The calculations used r2SCAN in VASP 6.6.1 and cover 12 crystals that contain zinc. For each, the table gives the effective electron mass and minimum direct gap.

| crystal | structure | electron mass (mₑ) | minimum direct gap (eV) |
|---|---|---|---|
| Zn3Cd2Te3Se2 | Cm | 0.10 | 1.20 |
| ZnTe | P3m1 | 0.11 | 1.80 |
| ZnSe | P3m1 | 0.13 | 1.88 |
| ZnIn2Se4 | I-4 | 0.15 | 1.49 |
| CaZnIN | R3m | 0.18 | 0.71 |
| Ca3Zn2CdSe3S3 | P31m | 0.18 | 2.04 |
| ZnSnO3 | R3c | 0.22 | 1.97 |
| Zn2GeSnO6 | C2/m | 0.25 | 2.18 |
| ZnPbS2 | R3m | 0.33 | 2.08 |
| ZnBeTe2 | P3m1 | 0.36 | 2.34 |
| BaZnF4 | Cmc2_1 | 0.53 | 5.39 |
| LiZnF3 | Pnma | 0.55 | 4.86 |

Of all crystals listed, LiZnF3 has the largest effective electron mass (0.55 mₑ), while Zn3Cd2Te3Se2 has the smallest effective electron mass (0.10 mₑ). There is a tendency for the minimum direct gap to be larger where the effective electron mass is larger. The tendency does not hold for CaZnIN and ZnTe. Although CaZnIN has a larger effective electron mass, 0.18 mₑ compared with 0.11 mₑ, its minimum direct gap of 0.71 eV is smaller than the 1.80 eV of ZnTe. The 4 crystals that contain selenium have a mean effective electron mass of 0.14 mₑ, compared with 0.32 mₑ for the others.